### Crystals of space group I4/mmm: volume per atom and density

The table below lists the volume per atom and density of 9 crystals of space group I4/mmm, all calculated with SevenNet-l3i5 in SevenNet.

| crystal | volume per atom (Å³) | density (g/cm³) |
|---|---|---|
| Zr3Hf2O10 | 11.2 | 7.821 |
| Zr3NbO8 | 11.3 | 6.080 |
| AlCo2Ni | 11.4 | 7.437 |
| Fe4Co | 11.8 | 7.948 |
| Sr3Ti2O7 | 13.3 | 4.909 |
| PaNa3F8 | 14.0 | 4.463 |
| LuFe2Si2 | 14.5 | 7.840 |
| Ta3NbRu4 | 16.1 | 13.404 |
| Sr2Cu3Br2O4 | 19.1 | 4.668 |

Ta3NbRu4 tops the list for density with 13.404 g/cm³, while PaNa3F8 comes last with 4.463 g/cm³. No clear pattern links density and volume per atom among these crystals. Mean atomic mass over volume per atom: that is all density is. In units of u and Å³, a factor of 1.6605 converts the ratio to g/cm³. For density, the 4 crystals that contain oxygen average 5.870 g/cm³, against 8.218 g/cm³ for the others.